**Density, elastic constant C11 and elastic constant C44 across a set of crystals of space group P3m1**

The following table summarises calculated density, elastic constant C11 and elastic constant C44 for 12 crystals of space group P3m1, obtained with PBEsol in the unnamed plane-wave code.

```json
[
  {"crystal": "In3Bi2P", "density (g/cm³)": 6.566, "C11 (GPa)": 63.94, "C44 (GPa)": 14.64},
  {"crystal": "Cd3HgTe2Se2", "density (g/cm³)": 6.332, "C11 (GPa)": 64.75, "C44 (GPa)": 11.96},
  {"crystal": "MgZn3Te2Se2", "density (g/cm³)": 5.023, "C11 (GPa)": 78.44, "C44 (GPa)": 15.87},
  {"crystal": "AlGaInSb3", "density (g/cm³)": 5.194, "C11 (GPa)": 85.56, "C44 (GPa)": 23.00},
  {"crystal": "MgCu3Se2S2", "density (g/cm³)": 4.642, "C11 (GPa)": 96.57, "C44 (GPa)": 11.21},
  {"crystal": "Si7Sn5", "density (g/cm³)": 4.269, "C11 (GPa)": 106.75, "C44 (GPa)": 31.86},
  {"crystal": "AgPdSnSb", "density (g/cm³)": 8.818, "C11 (GPa)": 118.87, "C44 (GPa)": 33.80},
  {"crystal": "GaBAs2", "density (g/cm³)": 5.356, "C11 (GPa)": 166.74, "C44 (GPa)": 49.87},
  {"crystal": "Ga3InN4", "density (g/cm³)": 6.384, "C11 (GPa)": 289.77, "C44 (GPa)": 70.70},
  {"crystal": "Ti3TaAl2N2", "density (g/cm³)": 6.454, "C11 (GPa)": 330.33, "C44 (GPa)": 141.25},
  {"crystal": "WSiN2", "density (g/cm³)": 9.655, "C11 (GPa)": 446.99, "C44 (GPa)": 154.10},
  {"crystal": "Ta3NbC2", "density (g/cm³)": 13.363, "C11 (GPa)": 477.14, "C44 (GPa)": 116.01}
]
```

In these crystals, a higher elastic constant C11 generally goes along with a higher elastic constant C44. The trend does not hold for every pair. For MgCu3Se2S2 the elastic constant C11 is 96.57 GPa, higher than the 63.94 GPa of In3Bi2P, but the elastic constant C44 of MgCu3Se2S2 is 11.21 GPa, which is lower than the 14.64 GPa found for In3Bi2P. The elastic constant C11 ranges from 63.94 GPa for In3Bi2P to 477.14 GPa for Ta3NbC2. Some of these crystals exist only on paper, and calculations of this kind do not reveal whether they can be made.